For 6 crystals of space group P2/m that contain sulfur I calculated the minimum direct gaps with rev-vdW-DF2, using CP2K. The results are in the table. I did not relax the structures with the method used for these numbers. They were relaxed with PBE+D3(BJ) first. Unlike the other columns, the mean atomic mass follows directly from the formula.

| crystal | mean atomic mass (u) | minimum direct gap (eV) |
|---|---|---|
| TiPtS4 | 61.9 | 0.32 |
| W2Se3S | 106.1 | 1.13 |
| PtSnS4 | 73.7 | 1.02 |
| HfPtS4 | 83.6 | 0.92 |
| Hf3TiS8 | 70.0 | 0.49 |
| ZrHf3S8 | 73.6 | 0.96 |

As a rule in this table, a larger minimum direct gap goes together with a higher mean atomic mass. One pair that does not fit is PtSnS4 (minimum direct gap 1.02 eV, mean atomic mass 73.7 u) and HfPtS4 (minimum direct gap 0.92 eV, mean atomic mass 83.6 u). The minimum direct gap of PtSnS4 is larger, and still its mean atomic mass is lower. W2Se3S has the largest minimum direct gap in the table, 1.13 eV, and TiPtS4 has the smallest minimum direct gap, 0.32 eV.